## Crystals that contain scandium: effective electron mass and band gap

Listed below are 7 crystals that contain scandium with their effective electron mass and band gap, as calculated with SCAN in VASP. Structural relaxation had been carried out earlier with a different method, r2SCAN. Unlike the other columns, the mean atomic mass was derived from the formula rather than calculated.

| crystal | electron mass (mₑ) | band gap (eV) | mean atomic mass (u) |
|---|---|---|---|
| BaScGeF (P4/nmm) | 2.3 | 0.877 | 68.48 |
| LaScO3 (P3m1) | 1.7 | 3.029 | 46.37 |
| Y2Sc2InN5 (C2/m) | 0.4 | 1.165 | 45.26 |
| Y2Sc2GaN5 (C2/m) | 0.3 | 0.933 | 40.75 |
| Y2Sc2AlN5 (C2/m) | 0.3 | 0.695 | 36.47 |
| Sc3Ge2N3O4 (I-4m2) | 0.9 | 1.675 | 32.18 |
| ScAl3N4 (Cm) | 0.3 | 4.326 | 22.74 |

A mean effective electron mass of 0.3 mₑ was found for the 3 crystals that contain yttrium, compared with 1.3 mₑ for the remainder. A larger effective electron mass mostly went together with a higher mean atomic mass. Compared with Y2Sc2GaN5, Sc3Ge2N3O4 had a larger effective electron mass, 0.9 mₑ against 0.3 mₑ, but a lower mean atomic mass, 32.18 u against 40.75 u, contrary to the tendency.